Calculated electron affinity and band gap of films that contain iodine

The electron affinity and band gap of 12 films that contain iodine are shown below. They were computed with GPAW at the PBEsol level.

| crystal | crystal structure | film | electron affinity (eV) | band gap (eV) |
|---|---|---|---|---|
| Rb2Na3I5(110) | – | 11 Å, Rb at the surface | 1.2 | 3.23 |
| Cs3I2Br(100) | Cmmm | 6.3 Å | 1.5 | 3.44 |
| KI(001) | – | 10 Å, K at the surface | 1.7 | 4.01 |
| Na3Li3I2Cl4(110) | P2/m | 6.9 Å | 2.0 | 4.07 |
| CuI(10-10) | wurtzite | 3.6 Å | 2.8 | 1.81 |
| BaI2(001) | Pnma | 15.9 Å | 2.9 | 3.70 |
| Tl3IBr2(11-20) | P-6m2 | 9.1 Å | 2.9 | 2.24 |
| InI(001) | Cmcm | 14.1 Å | 3.6 | 1.47 |
| In2IBr(010) | Amm2 | 7.0 Å | 3.7 | 1.36 |
| Cd2PI(11-20) | R3m | 6.5 Å | 3.8 | 1.60 |
| AgI(110) | rock salt | 12.7 Å | 4.4 | 0.73 |
| Li3Cu2I5(001) | – | 15 Å, Cu at the surface | 4.4 | 0.56 |

The electron affinity and the band gap tend to move in opposite directions. A larger electron affinity usually goes with a smaller band gap. Na3Li3I2Cl4(110) goes against this tendency when set beside Rb2Na3I5(110). Its electron affinity is larger (2.0 eV against 1.2 eV). Its band gap is larger (4.07 eV against 3.23 eV).